# A look at crystals that contain cadmium through their formation energy, density and volume per atom

Using UPET and the PET-OMat-S method, we computed the formation energy, density and volume per atom for 6 crystals that contain cadmium, and the table gathers them in one place. The mean atomic mass in the table is not a result of the calculations. It follows directly from the chemical formula.

```
crystal       structure  formation energy (eV/atom)  mean atomic mass (u)  density (g/cm³)  volume per atom (Å³)
HfCd2       cubic Laves                        0.12                134.44            10.49                 21.27
Mg2CdAs2          P-4m2                       −0.36                 62.17             4.67                 22.12
Mg2Cd3SeS4          R3m                       −0.93                 59.31             3.84                 25.65
In2CdS4            Ama2                       −0.58                 67.18             4.11                 27.16
Cd3HgSe4             Pc                       −0.51                106.71             5.88                 30.14
MnCdTe2           I-42d                       −0.29                105.64             5.16                 33.97
```

As a rule of thumb, the density follows the mean atomic mass here. A crystal whose mean atomic mass is higher mostly has a density that is higher. Compare In2CdS4 and Mg2CdAs2: the mean atomic mass is higher for In2CdS4 (67.18 u, against 62.17 u), while the density is lower (4.11 g/cm³, against 4.67 g/cm³).

Heavier atoms would normally point to a higher density, but In2CdS4 is less dense than Mg2CdAs2 all the same. Its atoms simply take up more space, 27.16 Å³ each rather than 22.12 Å³. The highest density belongs to HfCd2 (10.49 g/cm³), while Mg2Cd3SeS4 has the lowest (3.84 g/cm³).